For 6 crystals of space group Fmm2 that contain fluorine, the lattice parameter b, volume per atom and band gap were computed at the optB88-vdW level with CP2K. The table gives the results.

| crystal | b (Å) | volume per atom (Å³) | band gap (eV) |
|---|---|---|---|
| Cs2PtH3F3 | 9.19 | 19.01 | 2.339 |
| Cs2PtCl3F3 | 10.26 | 25.02 | 1.728 |
| Cs2PtBr3F3 | 10.57 | 27.77 | 1.090 |
| Cd3BrCl3F2 | 11.19 | 28.55 | 2.317 |
| Cd3Br3ClF2 | 11.05 | 30.02 | 1.957 |
| Cs2PtI3F3 | 11.07 | 32.59 | 0.159 |

No crystal in the table exceeds the volume per atom of Cs2PtI3F3, and none falls below that of Cs2PtH3F3. In most pairs of crystals, the one with the larger volume per atom also has the larger lattice parameter b.

Compare Cd3Br3ClF2 and Cd3BrCl3F2: the volume per atom is 30.02 Å³ for Cd3Br3ClF2 and 28.55 Å³ for Cd3BrCl3F2, while the lattice parameter b is 11.05 Å and 11.19 Å. Against the tendency, the lattice parameter b of Cd3Br3ClF2 is smaller. The series Cs2PtCl3F3 25.02 Å³, Cs2PtBr3F3 27.77 Å³, Cs2PtI3F3 32.59 Å³ replaces one element by the next heavier one in its group. The volume per atom grows each time.